# Table of density and volume per atom for crystals of space group P6/mmm that contain selenium

Calculations with PBE in the unnamed code provided the density and volume per atom of the 10 crystals of space group P6/mmm that contain selenium listed here. Unlike the other columns, the mean atomic mass requires no calculation beyond the formula.

```
crystal	density (g/cm³)	volume per atom (Å³)	mean atomic mass (u)
Mg4Se	1.66	35.4	35
Li3SeF	1.86	21.2	24
H2Se	3.09	14.5	27
Be3B2Se	3.52	10.0	21
AlSe	4.52	19.5	53
ZrNbSe3	4.70	29.7	84
ZnBe2Te2Se	4.92	23.5	70
Si2Sb2Se	5.18	24.3	76
HgSe2	7.83	25.4	120
Ru2Se	9.90	15.7	94
```

In general, the mean atomic mass is higher where the density is higher. The tendency fails for Be3B2Se and Mg4Se. Although Be3B2Se has the higher density, 3.52 g/cm³ against 1.66 g/cm³, its mean atomic mass of 21 u is lower than the 35 u of Mg4Se. Density is mean atomic mass over volume per atom, so the larger volume per atom of Mg4Se (35.4 Å³, against 10.0 Å³ for Be3B2Se) makes it the less dense crystal even though its atoms are heavier. The density ranges from 1.66 g/cm³ for Mg4Se to 9.90 g/cm³ for Ru2Se.